Distance to the site's neighbours and change in volume per atom of lead-doped crystals

For 15 lead-doped crystals, distance to the site's neighbours and change in volume per atom were calculated with PET-OMat-S using UPET 0.3.1. The results are tabulated below.

| crystal | crystal structure | defect | mean distance to neighbours (Å) | change in volume (%) |
|---|---|---|---|---|
| VCu3Se4 | P-43m | Pb-doped, cell of 32 atoms | 2.840 | 7.4 |
| LiTaO3 | R3c | Pb-doped, cell of 40 atoms | 2.525 | 5.8 |
| GaAlAs2 | Cm | Pb-doped, cell of 24 atoms | 2.738 | 3.3 |
| TaNb2C3 | P-3m1 | Pb-doped, cell of 24 atoms | 2.367 | 3.2 |
| CuAgO | Cmme | Pb-doped, cell of 24 atoms | 2.445 | 3.0 |
| TaNbC2 | P4/mmm | Pb-doped, cell of 32 atoms | 2.352 | 2.6 |
| GaInSbAs | P3m1 | Pb-doped, cell of 36 atoms | 2.922 | 2.1 |
| SmCu4Ag | F-43m | Pb-doped, cell of 24 atoms | 3.085 | 1.8 |
| In7Au4Sn | P-43m | Pb-doped, cell of 24 atoms | 2.984 | 1.7 |
| SrTiO3 | P4mm | Pb-doped, cell of 30 atoms | 2.839 | 0.8 |
| Ti4Bi2O11 | C2/m | Pb-doped, cell of 34 atoms | 2.545 | 0.7 |
| ZnSnP2 | I-42d | Pb-doped, cell of 40 atoms | 2.628 | 0.6 |
| IrSb3 | Im-3 | Pb-doped, cell of 32 atoms | 2.861 | 0.5 |
| GaCu2Bi | P-6m2 | Pb-doped, cell of 32 atoms | 2.762 | -0.1 |
| ScPO4 | I-4 | Pb-doped, cell of 24 atoms | 2.262 | -6.6 |

The distance to the site's neighbours varies without clear regard to the change in volume per atom. The change in volume per atom ranges from -6.6 % for Pb-doped ScPO4 to 7.4 % for Pb-doped VCu3Se4.